Exercise: mean nearest-neighbour distance, minimum optical phonon frequency, minimum direct gap and maximum zone-centre phonon frequency without LO shift for crystals that contain lead

The mean nearest-neighbour distance, minimum optical phonon frequency, minimum direct gap and maximum zone-centre phonon frequency without LO shift of 11 crystals that contain lead were calculated with PBEsol. The program was VASP. The results are in the table.

| crystal | mean nearest-neighbour distance (Å) | min. optical phonon at Γ (cm⁻¹) | minimum direct gap (eV) | max. phonon at Γ, no LO shift (cm⁻¹) |
|---|---|---|---|---|
| Rb2CdPbCl6 (P4/mmm) | 2.84 | -52 | 2.318 | 266.46 |
| CaZr2PbO6 (Amm2) | 2.12 | 42 | 3.311 | 754.64 |
| MgPbSeS (P3m1) | 2.57 | 28 | 1.712 | 320.85 |
| MgPb2SeS2 (I4/mmm) | 2.72 | 36 | 1.061 | 266.47 |
| Pb5SeS4 (R-3m) | 2.96 | 33 | 0.181 | 230.63 |
| ZnPbSe2 (P-4m2) | 2.59 | 36 | 1.111 | 180.19 |
| HfPbO3 (R3m) | 2.11 | 69 | 2.939 | 578.71 |
| ZrHfPb2O6 (Fm-3m) | 2.23 | -178 | 2.369 | 846.64 |
| Ca2PbO4 (Pbam) | 2.23 | 75 | 1.767 | 538.38 |
| CaPbO2 (Pmma) | 2.31 | 73 | 1.337 | 326.05 |
| ZnPbTe2 (P-4m2) | 2.77 | 33 | 1.239 | 158.15 |

Crystals with a higher maximum zone-centre phonon frequency without LO shift mostly have a larger minimum direct gap as well. Not every pair follows the trend. Take CaPbO2 and Rb2CdPbCl6, with a maximum zone-centre phonon frequency without LO shift of 326.05 cm⁻¹ and 266.46 cm⁻¹. The minimum direct gap values are 1.337 eV and 2.318 eV. So the minimum direct gap of CaPbO2 is smaller, against the trend. Rb2CdPbCl6 and MgPb2SeS2 are almost alike in maximum zone-centre phonon frequency without LO shift, with 266.46 cm⁻¹ and 266.47 cm⁻¹. In minimum direct gap they are clearly apart, with 2.318 eV and 1.061 eV. CaZr2PbO6 has the largest minimum direct gap in the table, 3.311 eV. The smallest minimum direct gap belongs to Pb5SeS4, with 0.181 eV. A minus sign in the frequency column marks an imaginary frequency. The table contains at least one such entry. This tells us that the structure is not stable in this form.